**Summary of density of states near the Fermi level and defect formation energy in point defects in crystals that contain germanium**

Below are density of states near the Fermi level and defect formation energy of 13 point defects in crystals that contain germanium, all computed with PBEsol using Quantum ESPRESSO 7.5.

| crystal | crystal structure | defect | DOS within 0.4 eV of the Fermi level (states/eV per atom) | defect formation energy (eV) |
|---|---|---|---|---|
| Si4GeSnC4 | R3m | C vacancy (site 2 of 4), cell of 29 atoms | 0.264 | 2.904 |
| W2Mo2Si5Ge3 | Pm | Si-on-W antisite (next to 4 Ge and 6 Si), cell of 24 atoms | 0.329 | 4.069 |
| SiGe2Pb | P-4m2 | O interstitial, cell of 33 atoms | 0.116 | −2.586 |
| PtGe2 | Pnnm | Pt vacancy, cell of 23 atoms | 0.390 | 2.509 |
| PdPtGe | P-62m | Pd vacancy, cell of 26 atoms | 0.241 | 1.032 |
| HfTa2Ge6 | C222 | Ge vacancy (next to 5 Ge, 3 Hf and 2 Ta), cell of 35 atoms | 0.335 | 2.042 |
| Si3Ge | R-3m | Ge vacancy, cell of 31 atoms | 0.496 | 3.306 |
| Ti5Ge3 | P6_3/mcm | H interstitial, cell of 33 atoms | 0.766 | −0.680 |
| Ge3C | P3m1 | H interstitial, cell of 37 atoms | 0.208 | −0.121 |
| Pd4SiGe | P-6 | Ge-on-Si antisite (site 2 of 2), cell of 36 atoms | 0.217 | 0.703 |
| La2ZnPtGe2 | P-6m2 | Pt vacancy, cell of 23 atoms | 0.663 | 2.294 |
| Si5GeSnC5 | P3m1 | Si vacancy (site 4 of 5), cell of 35 atoms | 0.226 | 6.646 |
| NiPdGe | Pmn2_1 | Pd vacancy (site 2 of 2), cell of 23 atoms | 0.432 | 0.941 |

No clear link between the defect formation energy and the density of states near the Fermi level appears here. The H interstitial in Ti5Ge3 shows the highest density of states near the Fermi level here (0.766 states/eV per atom), while the O interstitial in SiGe2Pb shows the lowest (0.116 states/eV per atom). The 3 crystals that contain carbon have a mean density of states near the Fermi level of 0.233 states/eV per atom, the others one of 0.399 states/eV per atom.

These defects carry no charge, and their energies assume atoms exchanged with the pure elements.